We computed the Young's modulus, bulk modulus and lattice parameter a of 9 crystals of space group Pm-3 with SevenNet-l3i5 in SevenNet 0.13.0. The values are listed below.

\begin{tabular}{lrrr}
\hline
crystal & Young's modulus (GPa) & bulk modulus (GPa) & a (Å) \\
\hline
Ti6InSn & 72.23 & 117.9 & 5.24 \\
Mn6AlIn & 146.69 & 128.0 & 4.64 \\
V6InSn & 92.10 & 156.1 & 4.98 \\
Nb6InSn & 117.02 & 161.3 & 5.34 \\
Ta6InSn & 113.18 & 174.0 & 5.33 \\
Ta6SnSb & 149.07 & 181.4 & 5.32 \\
Ta6FeNi & 180.27 & 213.3 & 5.12 \\
Mn6FeNi & 224.64 & 215.0 & 4.49 \\
FeNiW6 & 232.56 & 229.4 & 4.95 \\
\hline
\end{tabular}

The highest bulk modulus in the table belongs to FeNiW6, with 229.4 GPa, and the lowest bulk modulus to Ti6InSn, with 117.9 GPa. In most cases, a higher Young's modulus goes together with a higher bulk modulus. The trend does not hold for Mn6AlIn and Ta6InSn. Although Mn6AlIn has the higher Young's modulus of the two (146.69 GPa against 113.18 GPa), its bulk modulus is lower than that of Ta6InSn (128.0 GPa against 174.0 GPa). If the table is split into the 3 crystals that contain nickel and the others, the mean bulk modulus is 219.2 GPa for the first group and 153.1 GPa for the second. The Young's modulus hardly distinguishes Mn6AlIn (146.69 GPa) from Ta6SnSb (149.07 GPa), but the bulk modulus does: 128.0 GPa against 181.4 GPa. The series V6InSn 156.1 GPa, Nb6InSn 161.3 GPa, Ta6InSn 174.0 GPa differs in a single element, taken from successive rows of one group, and the bulk modulus grows steadily along it.